For this exercise we computed the effective hole mass and volume per atom of 14 crystals that contain aluminium with r2SCAN, using VASP, and collected the results in the following table.

```json
[
  {"crystal": "AlBO3", "structure": "R-3c", "hole mass (mₑ)": 1.275, "volume per atom (Å³)": 7.902},
  {"crystal": "Sc5Al3N8", "structure": "R-3m", "hole mass (mₑ)": 0.449, "volume per atom (Å³)": 10.254},
  {"crystal": "Li4AlGa3O8", "structure": "P1", "hole mass (mₑ)": 1.306, "volume per atom (Å³)": 10.581},
  {"crystal": "ZnAlNO", "structure": "Pmc2_1", "hole mass (mₑ)": 0.984, "volume per atom (Å³)": 11.047},
  {"crystal": "LaYAl2O6", "structure": "R3", "hole mass (mₑ)": 1.948, "volume per atom (Å³)": 11.758},
  {"crystal": "NbAlPb2O6", "structure": "Amm2", "hole mass (mₑ)": 0.514, "volume per atom (Å³)": 12.306},
  {"crystal": "AlB3P4", "structure": "Cm", "hole mass (mₑ)": 0.328, "volume per atom (Å³)": 13.708},
  {"crystal": "AlGaIn2S5O", "structure": "Cm", "hole mass (mₑ)": 1.217, "volume per atom (Å³)": 19.283},
  {"crystal": "Al4GaP5", "structure": "Imm2", "hole mass (mₑ)": 0.337, "volume per atom (Å³)": 20.439},
  {"crystal": "Al2Ga3InAs5P", "structure": "Cm", "hole mass (mₑ)": 0.178, "volume per atom (Å³)": 23.260},
  {"crystal": "Al3SbAsP", "structure": "Pmm2", "hole mass (mₑ)": 0.319, "volume per atom (Å³)": 24.039},
  {"crystal": "Al5Ga3Sb4As4", "structure": "Pm", "hole mass (mₑ)": 0.177, "volume per atom (Å³)": 26.057},
  {"crystal": "AlInSbAs", "structure": "P3m1", "hole mass (mₑ)": 0.132, "volume per atom (Å³)": 28.750},
  {"crystal": "AlCd2AgTe4", "structure": "I-42m", "hole mass (mₑ)": 0.328, "volume per atom (Å³)": 32.926}
]
```

As for the volume per atom, the two ends of the range are marked by AlCd2AgTe4 with 32.926 Å³ and by AlBO3 with 7.902 Å³. Crystals with a larger effective hole mass tend to have a smaller volume per atom. Contrary to this tendency, LaYAl2O6 has a larger effective hole mass than Sc5Al3N8 (1.948 mₑ against 0.449 mₑ), while its volume per atom is larger (11.758 Å³ against 10.254 Å³).